**A table of films that contain silicon with their band gap and electron affinity**

We start from a table of 7 films that contain silicon. The columns give the band gap and electron affinity, which were obtained from PBEsol calculations run in SIESTA 5.4.2. The structures used here were relaxed beforehand with r2SCAN.

| crystal | crystal structure | film | band gap (eV) | electron affinity (eV) |
|---|---|---|---|---|
| Si3C(11-20) | P3m1 | 8.4 Å | 0.2 | 4.4 |
| Cu2SiTe3(100) | Imm2 | 4.2 Å | 0.9 | 3.8 |
| ZrSiGe2O8(100) | Cmmm | 9.3 Å | 1.0 | 5.9 |
| Si2Ge3Sn(100) | Pmn2_1 | 6.1 Å, H-capped | 1.5 | 3.1 |
| SiC(11-20) | wurtzite | 9.2 Å, H-capped | 2.7 | 2.3 |
| ZrSiO4(110) | I4_1/amd | 7.0 Å | 4.0 | 3.7 |
| SiO2(010) | Cc | 4.4 Å | 5.7 | 2.7 |

Comparing the columns, crystals with a larger band gap mostly have a smaller electron affinity. Compare ZrSiGe2O8(100) and Si3C(11-20). ZrSiGe2O8(100) has the larger band gap, 1.0 eV against 0.2 eV. But its electron affinity, 5.9 eV, is larger than the 4.4 eV of Si3C(11-20).